**Crystals of the NiAs type that contain tellurium, calculated lattice parameters a**

Calculated with r2SCAN in GPAW 26.7.0: lattice parameters a for 8 crystals of the NiAs type that contain tellurium. The mean atomic mass is fixed by the formula and is not a result of the runs.

```
crystal  mean atomic mass (u)   a (Å)
BeTe                     68.3  3.8501
MgTe                     76.0  4.2073
NiTe                     93.1  3.9845
ZnTe                     96.5  4.0450
AsTe                    101.3  3.9887
PdTe                    117.0  4.1784
CdTe                    120.0  4.2994
InTe                    121.2  4.2863
```

Lattice parameter a spans from 3.8501 Å for BeTe to 4.2994 Å for CdTe. A higher mean atomic mass generally goes with a larger lattice parameter a here, though not in every case. AsTe and MgTe go against this: AsTe has the higher mean atomic mass (101.3 u against 76.0 u) but the smaller lattice parameter a (3.9887 Å against 4.2073 Å).